**Results for crystals of space group I4_1/amd that contain oxygen: density and mean nearest-neighbour distance**

For 13 crystals of space group I4_1/amd that contain oxygen, the density and mean nearest-neighbour distance were calculated with PET-OMAD-S+D3(BJ) using UPET 0.3.1, and the results are gathered in the following table. Unlike the other columns, the mean atomic mass is not calculated but simply follows from the formula of each crystal.

| crystal | density (g/cm³) | mean atomic mass (u) | mean nearest-neighbour distance (Å) |
|---|---|---|---|
| TaBiO4 | 8.18 | 76 | 1.9316 |
| HfO2 | 8.54 | 70 | 2.0394 |
| BiVO4 | 6.42 | 54 | 1.8179 |
| SnO2 | 6.16 | 50 | 2.0533 |
| HfTiO4 | 6.80 | 48 | 1.8367 |
| LuVO4 | 6.38 | 48 | 1.7894 |
| HfSiO4 | 7.07 | 45 | 1.7048 |
| ZrO2 | 4.88 | 41 | 2.0543 |
| GeO2 | 5.59 | 35 | 1.8708 |
| ZrSiO4 | 4.71 | 31 | 1.7086 |
| ScVO4 | 3.87 | 27 | 1.7652 |
| TiO2 | 3.97 | 27 | 1.9188 |
| SiO2 | 3.91 | 20 | 1.7603 |

Of all the crystals listed, HfO2 shows the highest density (8.54 g/cm³), while the lowest density belongs to ScVO4 (3.87 g/cm³). There is a general tendency for the density to increase along with the mean atomic mass: a higher mean atomic mass usually goes together with a higher density. The comparison between SnO2 and HfSiO4 does not fit this picture. The mean atomic mass of SnO2 is 50 u, higher than the 45 u of HfSiO4, but the density of SnO2 is lower, at 6.16 g/cm³ compared with 7.07 g/cm³. The lower density of SnO2 compared with HfSiO4, despite its heavier atoms, follows from the volume per atom, which is 13.54 Å³ for SnO2 and only 10.59 Å³ for HfSiO4. The series TiO2 3.97 g/cm³, ZrO2 4.88 g/cm³, HfO2 8.54 g/cm³ replaces one element by its heavier counterparts in the same group, and with each replacement the density increases. Averaging the density separately gives 7.47 g/cm³ for the 3 crystals that contain hafnium and 5.41 g/cm³ for the rest of the table.